# The band gaps of selected crystals of space group C2/m, as calculated

For 7 crystals of space group C2/m, we report the band gaps as obtained from calculations with LDA, run in FLEUR. The geometries come from an earlier relaxation with r2SCAN and were kept as they were for the present calculations. The mean atomic mass in the table is not a result of the calculations but follows directly from the chemical formula.

| crystal | band gap (eV) | mean atomic mass (u) |
|---|---|---|
| GaInO3 | 1.4 | 47 |
| Ta4NbMo | 0.0 | 152 |
| Ge3SnSe4 | 0.0 | 82 |
| Sc5InN6 | 0.4 | 35 |
| Al5Ni | 0.0 | 32 |
| Mg5Te3Se2 | 0.8 | 66 |
| Sc3AlN4 | 0.2 | 27 |

No clear trend connects the mean atomic mass with the band gap here.